Results for crystals that contain aluminium: minimum direct gaps

The table below contains 9 crystals that contain aluminium, together with their minimum direct gaps as calculated in Quantum ESPRESSO with revPBE. The structures entering these calculations were taken from an earlier relaxation with PBEsol. The column of mean atomic mass requires no calculation, as it is determined by the formula.

\begin{tabular}{lrr}
\hline
crystal & minimum direct gap (eV) & mean atomic mass (u) \\
\hline
AlIn2Sb3 (Imm2) & 0.33 & 103.65 \\
AlIn2As3 (Imm2) & 0.45 & 80.23 \\
AlIn2N3 (Imm2) & 0.62 & 49.77 \\
YScAl2N4 (Pmm2) & 1.00 & 30.48 \\
AlGaIn2P4 (Cm) & 1.22 & 56.28 \\
YAl2InN4 (Pmm2) & 1.34 & 39.21 \\
AlIn2P3 (Imm2) & 1.44 & 58.26 \\
LaYAl2O6 (I-42m) & 3.78 & 37.78 \\
AlHO2 (Pnma) & 6.20 & 15.00 \\
\hline
\end{tabular}

The table shows a tendency for the mean atomic mass to be lower in crystals whose minimum direct gap is larger. The tendency does not hold for every pair. For AlIn2P3, the minimum direct gap is larger than for YScAl2N4 (1.44 eV and 1.00 eV), but the mean atomic mass is higher (58.26 u and 30.48 u). Calculations of this sort leave open whether all these crystals can be made. Some of them have so far existed only on paper.